### Point defects in crystals that contain magnesium and their maximum shift of a host atom and outward shift of the neighbours

So what's in the table: 11 point defects in crystals that contain magnesium, with maximum shift of a host atom and outward shift of the neighbours for each, worked out using PBE in the unnamed plane-wave code.

| crystal | crystal structure | defect | max. shift of a host atom (Å) | mean outward shift of neighbours (Å) |
|---|---|---|---|---|
| MgZnGe4O10 | Amm2 | Zn-on-Ge antisite (site 2 of 2), cell of 48 atoms | 0.305 | 0.12 |
| MgRuSn4 | I4/mcm | Mg vacancy, cell of 23 atoms | 0.114 | -0.07 |
| Mg2ZnAg | Heusler | Mg-on-Ag antisite, cell of 32 atoms | 0.091 | 0.09 |
| Mg2ZnCd4HgTe8 | Imm2 | Mg vacancy (site 1 of 2), cell of 31 atoms | 0.215 | -0.15 |
| Mg6BiSbAs2 | Fmm2 | As vacancy, cell of 29 atoms | 0.550 | 0.08 |
| Mg3Zn2O5 | R-3m | Zn-on-Mg antisite (site 1 of 2), cell of 40 atoms | 0.029 | 0.03 |
| Mg2Cd2TeSe3 | P3m1 | Mg vacancy (next to 4 Se), cell of 31 atoms | 0.211 | 0.07 |
| La6MgIn | Cm | La vacancy (site 4 of 6), cell of 23 atoms | 0.284 | -0.06 |
| Sr2MgReO6 | Fm-3m | Mg vacancy, cell of 39 atoms | 0.090 | 0.07 |
| Mg3SbAs | Pmm2 | As vacancy, cell of 29 atoms | 0.214 | -0.02 |
| La4MgS6O | P6_3mc | Mg-on-La antisite (10-fold site), cell of 24 atoms | 0.311 | -0.31 |

There's no obvious trend connecting maximum shift of a host atom with outward shift of the neighbours in these data.